Crystals of space group P6_3/mmc: density and mean nearest-neighbour distance

I computed density and mean nearest-neighbour distance for 15 crystals of space group P6_3/mmc with PET-MAD-S 1.6, using UPET 0.3.1. The results are in the table. The mean atomic mass is not computed. I derived it from the formula.

```
crystal   density (g/cm³)  mean nearest-neighbour distance (Å)  mean atomic mass (u)
CaF2                 3.60                               2.3636                    26
Cr2AlC               5.44                               2.1281                    36
Ti3AlSi2             3.69                               2.5414                    38
Nb3Al3C5             5.60                               2.0849                    38
VMoN2                7.75                               2.1123                    44
Mg2Cu3Si             5.29                               2.5618                    45
Mg3Cd                3.59                               3.0789                    46
SrNiS3               4.05                               2.4513                    48
Nb3AlC2              6.75                               2.3003                    55
BeReN2              11.33                               1.9804                    56
Hf3Al3C5             8.59                               2.1271                    61
TlCuO2               8.15                               1.9319                    75
Pd2Si                9.48                               2.5305                    80
Ba3NaN               3.52                               3.0131                    90
TaC                 12.33                               2.1291                    96
```

Where the density is higher, the mean nearest-neighbour distance is mostly smaller. Pd2Si and Cr2AlC go against this. Pd2Si has the higher density (9.48 g/cm³ against 5.44 g/cm³), yet its mean nearest-neighbour distance is larger: 2.5305 Å against 2.1281 Å. The density ranges from 3.52 g/cm³ for Ba3NaN to 12.33 g/cm³ for TaC. CaF2 and Mg3Cd have nearly the same density, 3.60 g/cm³ and 3.59 g/cm³, but clearly different mean nearest-neighbour distances: 2.3636 Å and 3.0789 Å.